This table gathers electron affinity, band gap and ionisation energy for 11 films that contain tin. All of them came from TPSS calculations run in VASP 6.6.1. The calculations started from structures that had already been relaxed with PBEsol.

| crystal | crystal structure | film | electron affinity (eV) | band gap (eV) | ionisation energy (eV) |
|---|---|---|---|---|---|
| Ba2SnO4(001) | – | 13 Å, Ba at the surface | 1.1 | 2.6 | 3.7 |
| BaSnS2(010) | – | 12 Å, Ba at the surface | 1.8 | 1.9 | 3.7 |
| BaSnPbO4(001) | – | 13 Å, Pb at the surface | 2.7 | 2.4 | 5.1 |
| BaSn2PbS4(010) | – | 12 Å, Pb at the surface | 3.0 | 1.9 | 4.9 |
| SnPbSeS(11-20) | R3m | 8.4 Å | 3.4 | 1.0 | 4.4 |
| GeSnTeSe(110) | P4mm | 8.9 Å | 3.9 | 0.5 | 4.4 |
| Ge4SnTe4Se(11-20) | R3m | 4.2 Å | 3.9 | 0.6 | 4.5 |
| SiSn(0001) | P6_3/mmc | 20.7 Å, H-capped | 4.1 | 0.5 | 4.6 |
| Mg2SiSnN4(100) | I-4 | 11.8 Å | 5.0 | 0.2 | 5.2 |
| SnSiO4(100) | Pmn2_1 | 7.4 Å | 5.7 | 0.8 | 6.5 |
| GeSnO4(100) | Cmmm | 12.9 Å | 7.1 | 0.9 | 8.0 |

Where the band gap was larger, the electron affinity was usually smaller. Not every pair followed this tendency. GeSnO4(100) had the larger band gap (0.9 eV against 0.5 eV for GeSnTeSe(110)), yet its electron affinity was larger: 7.1 eV against 3.9 eV.